For 9 crystals that contain aluminium, the table gives density, mean nearest-neighbour distance and density of states near the Fermi level. The values come from PBE+D3(BJ) calculations that I run in GPAW 26.7.0. The mean atomic mass is taken from the formula, not from the calculations.

| crystal | structure | density (g/cm³) | mean atomic mass (u) | mean nearest-neighbour distance (Å) | DOS within 0.2 eV of the Fermi level (states/eV per atom) |
|---|---|---|---|---|---|
| NaAlSi | P4/nmm | 2.16 | 26.0 | 2.716 | 0.139 |
| AlSn | WC type | 4.99 | 72.8 | 2.898 | 0.395 |
| AlAuPI | R3m | 7.45 | 95.5 | 2.631 | 0.342 |
| AlSn | R-3m | 5.51 | 72.8 | 3.085 | 0.476 |
| Al3Cu | Cu3Au type | 4.12 | 36.1 | 2.740 | 0.351 |
| Al2Sn | CdI2 type | 4.80 | 57.6 | 2.877 | 0.467 |
| AlB3PN3 | P3m1 | 3.33 | 16.6 | 1.676 | 0.094 |
| Al4Te3Se3 | P2/m | 5.04 | 72.8 | 2.572 | 0.181 |
| Al2Ga | CdI2 type | 4.17 | 41.2 | 2.831 | 0.380 |

The mean nearest-neighbour distance and the density of states near the Fermi level mostly go together. A larger mean nearest-neighbour distance usually comes with a higher density of states near the Fermi level. NaAlSi and AlAuPI go against this: NaAlSi has the larger mean nearest-neighbour distance (2.716 Å against 2.631 Å), yet its density of states near the Fermi level is lower, 0.139 states/eV per atom against 0.342 states/eV per atom. Of the crystals in the table, 3 contain tin. Their mean density of states near the Fermi level is 0.446 states/eV per atom, against 0.248 states/eV per atom for the others.